**Results for point defects in crystals that contain oxygen: maximum gap near the Fermi level and maximum atomic spin moment**

For 10 point defects in crystals that contain oxygen I calculated the maximum gap near the Fermi level and maximum atomic spin moment with PBEsol, using Quantum ESPRESSO 7.5. The results are in the table.

```
crystal    crystal structure                                      defect  max. gap near the Fermi level (eV)  max. spin moment of an atom (μB)
TiMnO3                   R-3                  In-doped, cell of 40 atoms                                 0.8                               3.8
CsAgO                 I4/mmm                                    8.33% Pb                                 1.1                               0.0
ZnCdSn2O6                 R3                  Al-doped, cell of 40 atoms                                 1.3                               0.1
GaInO3                   R32                Ga vacancy, cell of 39 atoms                                 1.7                               0.3
YNbO4                   P2_1                Nb vacancy, cell of 23 atoms                                 2.1                               0.3
HfTi2VO8                  Pm   O vacancy (site 6 of 8), cell of 23 atoms                                 2.7                               0.7
Li6SbAsO8                 P2  Li vacancy (site 3 of 6), cell of 31 atoms                                 3.1                               0.2
AlGaO3                   R32                                    12.5% Zn                                 3.6                               0.1
LiNbO3                   R-3                  Hf-doped, cell of 40 atoms                                 3.9                               0.1
Li8HfO6                  R-3                                     8.33% N                                 3.9                               0.6
```

The maximum atomic spin moment did not follow the maximum gap near the Fermi level in any clear way here. For the 3 crystals that contain lithium, the maximum gap near the Fermi level averaged 3.6 eV, compared with 1.9 eV for the remaining ones.